The table lists the net spin moment per atom and density of states near the Fermi level of 9 films that contain platinum, as calculated with r2SCAN in VASP. The calculations were done on structures that had previously been relaxed with PBEsol.

| crystal | crystal structure | film | net moment per atom (μB) | DOS within 0.2 eV of the Fermi level (states/eV per atom) |
|---|---|---|---|---|
| Ni3Cu2Pt(11-20) | – | 7 Å, Pt at the surface | 0.39 | 0.87 |
| CoNiPt(110) | I4mm | 5.6 Å | 1.11 | 1.00 |
| CePt(110) | Cmcm | 3.6 Å | 0.55 | 1.19 |
| CoNi2Pt2(010) | Imm2 | 5.4 Å | 0.89 | 1.03 |
| Fe3Pt(111) | Cu3Au type | 6.4 Å | 2.32 | 1.05 |
| VPt3(100) | I4/mmm | 7.7 Å | 0.29 | 0.91 |
| FePt(110) | – | 8 Å, Fe at the surface | 1.79 | 0.87 |
| CoPt(001) | P2/m | 12.9 Å | 1.14 | 0.88 |
| NiPt(110) | P4/mmm | 9.5 Å | 0.64 | 1.06 |

No clear relation between net spin moment per atom and density of states near the Fermi level is seen in this table.